The table lists the band gap and electron affinity of 10 films that contain zinc. All values were calculated with LDA in CP2K 2026.2. Before these calculations, the geometries were relaxed with PBEsol.

```
crystal,crystal structure,film,band gap (eV),electron affinity (eV)
Mg4ZnO5(010),Immm,4.2 Å,2.6,2.72
Zn3CdO4(11-20),P3m1,6.6 Å,1.1,5.23
MnZnSe2(11-20),P3m1,8.1 Å,0.6,4.44
ZnS(110),zinc blende,15.1 Å,2.2,3.87
MgZnSe2(11-20),R3m,12.2 Å,1.9,4.04
Zn4SeS3(010),Cm,3.8 Å,3.1,3.17
ZnCdO2(11-20),P3m1,10.1 Å,0.6,5.49
ZnCd3Se4(11-20),P3m1,8.4 Å,1.6,4.32
MgZn2O3(110),–,"9 Å, Mg at the surface",0.7,3.79
Zn3Hg2S5(11-20),–,"8 Å, S at the surface",1.5,4.48
```

A larger band gap usually goes with a smaller electron affinity in this table. ZnCd3Se4(11-20) goes against this. Its band gap is larger than that of MgZn2O3(110) (1.6 eV against 0.7 eV). Yet its electron affinity is larger (4.32 eV against 3.79 eV). Group 1: the 3 crystals that contain cadmium, mean electron affinity 5.01 eV. Group 2: all others, mean electron affinity 3.79 eV.